Results for films that contain lithium: electron affinity, band gap and surface energy

The following table holds 6 films that contain lithium together with their electron affinity, band gap and surface energy, all calculated by me with PBE in GPAW with local orbitals.

```
crystal	crystal structure	film	electron affinity (eV)	band gap (eV)	surface energy (J/m²)
Li3AgBrCl3(100)	I4mm	12.9 Å	3.06	2.52	0.19
LiCuH2(110)	I-42d	4.5 Å	2.17	1.79	0.68
LiBeP(100)	P4/nmm	5.4 Å	3.31	1.06	0.88
LiGaS2(11-20)	R3m	5.4 Å	3.62	2.29	0.37
LiI(110)	rock salt	6.4 Å	2.12	3.08	0.29
NaLiC2(100)	Imm2	8.1 Å	0.88	3.72	0.30
```

Among these crystals, the band gap of NaLiC2(100) is largest, at 3.72 eV, while that of LiBeP(100) is smallest, at 1.06 eV. The surface energy and the band gap tend to move in opposite directions: where the surface energy is higher, the band gap is mostly smaller. One counterexample is NaLiC2(100) compared with Li3AgBrCl3(100). Its surface energy is higher (0.30 J/m² versus 0.19 J/m²), while its band gap is larger (3.72 eV versus 2.52 eV).